Here we turn to 11 crystals of space group R3m. Their volume per atom, density and minimum optical phonon frequency, as calculated with SevenNet-0 in SevenNet 0.13.0, are listed in the table that follows.

```
crystal     volume per atom (Å³)  density (g/cm³)  min. optical phonon at Γ (cm⁻¹)
AlAuTeSe                   28.43            6.286                             35.0
Ta3AlRu8                   15.47           12.334                            −78.7
Cu3TeS3Cl                  20.48            4.560                             45.6
CoNi2RuSi8                 13.68            5.079                             41.7
KVS2                       20.84            3.071                            101.0
In5As3P2                   28.17            5.074                             30.9
CuSbSeO                    18.76            6.204                             33.6
ZrRuPb2O6                  13.92            8.384                           −105.4
Sc2PdPtBi2                 23.20            9.657                             42.9
ZnCdTeSe                   29.68            5.377                             40.0
ScAlO3                     10.64            3.743                            201.3
```

On the whole, crystals with a higher minimum optical phonon frequency tend to have a lower density, although the trend is not without exceptions. Looking closely, Sc2PdPtBi2 and In5As3P2 do not fit the pattern. The minimum optical phonon frequency is 42.9 cm⁻¹ for Sc2PdPtBi2 and 30.9 cm⁻¹ for In5As3P2, while the density is 9.657 g/cm³ for Sc2PdPtBi2 and 5.074 g/cm³ for In5As3P2, so the density of Sc2PdPtBi2 is higher.

For the 3 crystals that contain ruthenium, the mean density is 8.599 g/cm³, and for all the others it is 5.497 g/cm³. Of the crystals in the table, Ta3AlRu8 has the highest density, 12.334 g/cm³, and KVS2 the lowest, 3.071 g/cm³.

The phonon table uses negative numbers to mark imaginary frequencies. Wherever such a value appears, the structure is not stable in this form.